Data: work function, mean nearest-neighbour distance, surface energy and density of states near the Fermi level of films with (10-11) faces

The following 8 films with (10-11) faces are listed with their work function, mean nearest-neighbour distance, surface energy and density of states near the Fermi level, as calculated in VASP 6.6.1 with PBEsol.

```
crystal        crystal structure    film  work function (eV)  mean nearest-neighbour distance (Å)  surface energy (J/m²)  DOS within 0.2 eV of the Fermi level (states/eV per atom)
Cu3Pt2(10-11)               R-3m   4.6 Å                5.24                               2.4499                  2.075                                                       0.90
PdRh(10-11)                 R-3m   9.3 Å                5.12                               2.6299                  2.178                                                       1.77
Sn4As3(10-11)               R-3m   7.0 Å                4.40                               2.7442                  0.575                                                       0.30
Al3Ni2(10-11)               R-3m   9.5 Å                4.36                               2.3862                  1.601                                                       0.58
AlCu4(10-11)                R-3m   6.8 Å                4.34                               2.4546                  1.444                                                       0.32
CaSi2(10-11)                R-3m  16.1 Å                3.86                               2.5842                  1.024                                                       0.35
Y(10-11)                     hcp   8.2 Å                3.21                               3.3933                  1.085                                                       2.21
Ca2P(10-11)                 R-3m   7.1 Å                2.79                               2.7446                  0.568                                                       0.45
```

PdRh(10-11) has the highest surface energy in the table (2.178 J/m²), Ca2P(10-11) the lowest (0.568 J/m²). As a tendency, work function is larger in crystals whose surface energy is higher. Compare AlCu4(10-11) and Sn4As3(10-11): surface energy 1.444 J/m² against 0.575 J/m², work function 4.34 eV against 4.40 eV. Here the higher surface energy comes with a work function that is smaller. Sn4As3(10-11) and Ca2P(10-11) have nearly the same surface energy (0.575 J/m² and 0.568 J/m²) but clearly different work functions (4.40 eV and 2.79 eV).